Using tblite at the GFN1-xTB level, we calculated the maximum gap near the Fermi level, change in volume per atom and distance to the site's neighbours of 6 niobium-doped crystals that contain selenium. The results are tabulated below.

\begin{tabular}{lrrrrr}
\hline
crystal & crystal structure & defect & max. gap near the Fermi level (eV) & change in volume (\%) & mean distance to neighbours (Å) \\
\hline
WMo3Se8 & Pmm2 & Nb-doped, cell of 24 atoms & 0.9 & -2.8 & 2.54 \\
WSe2 & P6\_3/mmc & Nb-doped, cell of 24 atoms & 1.0 & -1.4 & 2.52 \\
WMoSe4 & P-6m2 & Nb-doped, −1.2\% biaxial strain in the (0001) plane, cell of 24 atoms & 0.9 & -1.5 & 2.52 \\
WSeS & P6\_3mc & Nb-doped, cell of 24 atoms & 1.2 & -1.2 & 2.48 \\
W3SeS5 & Cm & Nb-doped, cell of 27 atoms & 1.3 & -1.1 & 2.44 \\
WMoSeS3 & P3m1 & Nb-doped, cell of 24 atoms & 1.1 & -0.7 & 2.43 \\
\hline
\end{tabular}

There is a broad tendency for a larger distance to the site's neighbours to go with a smaller change in volume per atom. Nb-doped WMoSeS3 tops the table for change in volume per atom with −0.7 %, while Nb-doped WMo3Se8 comes last with −2.8 %.